Density and volume per atom of crystals that contain zinc

We calculate the density and volume per atom of 12 crystals that contain zinc. We use AM05 and run the calculations in Quantum ESPRESSO. The table below shows the results. The formula fixes the mean atomic mass. The calculations do not produce it.

```
crystal	density (g/cm³)	mean atomic mass (u)	volume per atom (Å³)
ZnHgAs (half-Heusler)	8.60	114	21.931
ZnAuAs (half-Heusler)	9.83	112	18.988
ZnHgP (half-Heusler)	8.22	99	19.987
Zn2Hg2SeS3 (P3m1)	6.33	88	23.202
Zn6TeS5 (P3m1)	4.57	57	20.601
LiZnAs (half-Heusler)	4.80	49	16.969
ZnS (wurtzite)	4.20	49	19.260
Zn2CdO3 (I-4m2)	6.10	49	13.206
ZnCdGe2O6 (R3)	6.48	42	10.746
ZnAl3 (Cu3Au type)	3.89	37	15.634
LiZnP (half-Heusler)	3.76	34	15.212
KZnF3 (cubic perovskite)	3.94	32	13.605
```

The volume per atom and the mean atomic mass tend to rise together. A larger volume per atom usually goes with a higher mean atomic mass. ZnAuAs has a volume per atom of 18.988 Å³ and a mean atomic mass of 112 u. Zn6TeS5 has a larger volume per atom, 20.601 Å³. Its mean atomic mass, 57 u, is nonetheless lower. This pair goes against the trend.